# The effective electron mass and band gap of crystals that contain lanthanum from calculation

For 16 crystals that contain lanthanum, the effective electron mass and band gap were computed at the LDA level with CP2K. The values are given in the table. The geometries were taken from an earlier relaxation with PBE. Unlike the other columns, the mean atomic mass was derived from the formula rather than calculated.

| crystal | structure | mean atomic mass (u) | electron mass (mₑ) | band gap (eV) |
|---|---|---|---|---|
| KLaTi2O6 | I-42m | 37 | 0.966 | 1.76 |
| KLaTi2O6 | Amm2 | 37 | 0.887 | 1.97 |
| CaLaAlO4 | I4mm | 39 | 0.554 | 2.89 |
| CaLaScO4 | I4mm | 41 | 0.615 | 3.38 |
| LaYSc2O6 | P-3m1 | 41 | 0.938 | 3.08 |
| NaLaZr2O6 | Amm2 | 44 | 0.747 | 3.32 |
| KLaZr2O6 | Pmm2 | 46 | 0.648 | 3.16 |
| LaY5O9 | Cm | 48 | 1.037 | 3.73 |
| LaAl2BiO6 | I-42m | 50 | 0.282 | 2.23 |
| LaYZnO4 | I4mm | 51 | 0.517 | 0.54 |
| La2MgO4 | I4/mmm | 52 | 0.477 | 2.33 |
| LaFe2BiO6 | R3 | 56 | 2.187 | 0.89 |
| LaInCu2O4 | C2/m | 56 | 0.488 | 0.92 |
| LaTlCdMoO6 | F-43m | 65 | 1.125 | 1.91 |
| La2O3 | Ia-3 | 65 | 0.557 | 3.38 |
| LaYBr3Cl3 | P-6 | 72 | 1.140 | 3.42 |

The effective electron mass and the band gap did not follow each other in any evident way. For LaTlCdMoO6 and LaYBr3Cl3, the effective electron mass was almost equal (1.125 mₑ against 1.140 mₑ), whereas the band gap differed clearly (1.91 eV against 3.42 eV). Of the crystals listed, LaFe2BiO6 had the largest effective electron mass (2.187 mₑ) and LaAl2BiO6 the smallest (0.282 mₑ).